For 7 crystals that contain carbon, we calculated the band gaps with PBEsol+D3(BJ), running VASP. Here is what came out. The crystal structures were relaxed beforehand with r2SCAN. The mean atomic mass is given by the formula of each crystal and is not an output of the calculations.

```json
[
  {"crystal": "Si2Ge2SnC", "structure": "P3m1", "band gap (eV)": 0.00, "mean atomic mass (u)": 55.4},
  {"crystal": "Si4GeSn2C5", "structure": "P3m1", "band gap (eV)": 0.00, "mean atomic mass (u)": 40.2},
  {"crystal": "Al8SiCS2N4", "structure": "Amm2", "band gap (eV)": 0.00, "mean atomic mass (u)": 23.5},
  {"crystal": "Al4CSN2", "structure": "I-42m", "band gap (eV)": 0.79, "mean atomic mass (u)": 22.5},
  {"crystal": "Mg2C", "structure": "antifluorite", "band gap (eV)": 0.68, "mean atomic mass (u)": 20.2},
  {"crystal": "SiC", "structure": "P6_3mc", "band gap (eV)": 2.11, "mean atomic mass (u)": 20.0},
  {"crystal": "SiCN2", "structure": "Pmn2_1", "band gap (eV)": 1.52, "mean atomic mass (u)": 17.0}
]
```

As a rough rule here, the higher the mean atomic mass, the smaller the band gap. The trend does not hold for Al4CSN2 compared with Mg2C. With 22.5 u against 20.2 u, Al4CSN2 has the higher mean atomic mass, but its band gap of 0.79 eV is larger than that of Mg2C, which is 0.68 eV. Compare Mg2C and SiC. Their mean atomic mass values, 20.2 u and 20.0 u, are nearly equal, whereas their band gap values, 0.68 eV and 2.11 eV, are clearly apart.

As usual for PBEsol+D3(BJ), the band gaps here are likely smaller than what is measured.